# A table of mean nearest-neighbour distance, density and formation energy for crystals that contain germanium

For 10 crystals that contain germanium, the following table gives the mean nearest-neighbour distance, density and formation energy as calculated with r2SCAN in VASP. We did not calculate the mean atomic mass. It is simply worked out from the chemical formula.

| crystal | structure | mean nearest-neighbour distance (Å) | density (g/cm³) | formation energy (eV/atom) | mean atomic mass (u) |
|---|---|---|---|---|---|
| HfTa2Nb2Ge5 | R3m | 2.6144 | 9.9 | -0.175 | 109 |
| Nb6GaGe | Pm-3 | 2.6235 | 8.5 | -0.285 | 87 |
| Zr2Ge3Pb4C3 | P3m1 | 2.5142 | 7.7 | 0.576 | 105 |
| Mn8Co4SiGe3 | P-43m | 2.5418 | 7.4 | -0.114 | 58 |
| In2GeTe4 | I-4m2 | 2.9173 | 6.3 | -0.172 | 116 |
| SiGe2SnO8 | C2/m | 1.8413 | 6.1 | -2.042 | 35 |
| AlCoGe | Imma | 2.3980 | 6.1 | -0.196 | 53 |
| GeSnTeSe | P4mm | 2.7876 | 5.9 | -0.208 | 99 |
| GeSnO4 | P2 | 1.7948 | 4.4 | -1.605 | 43 |
| Sc2Ge2O7 | C2/m | 1.8086 | 4.2 | -2.795 | 32 |

Looking down the density column, the largest value belongs to HfTa2Nb2Ge5 (9.9 g/cm³) and the smallest to Sc2Ge2O7 (4.2 g/cm³). On the whole, crystals with a higher density also have a higher mean atomic mass, though not every pair follows this. Not every crystal fits, though. Nb6GaGe has a higher density than In2GeTe4 (8.5 g/cm³ against 6.3 g/cm³), yet a lower mean atomic mass (87 u against 116 u). For In2GeTe4, the volume per atom is 30.6 Å³, while for Nb6GaGe it is 17.1 Å³. That difference explains why In2GeTe4 is less dense than Nb6GaGe despite its heavier atoms, since density is the mean atomic mass divided by the volume per atom. If we split the table, the 3 crystals that contain oxygen come to a mean density of 4.9 g/cm³, against 7.4 g/cm³ for all others.

A calculation of this kind cannot tell us whether a crystal can be made, and some of the crystals listed here exist only on paper.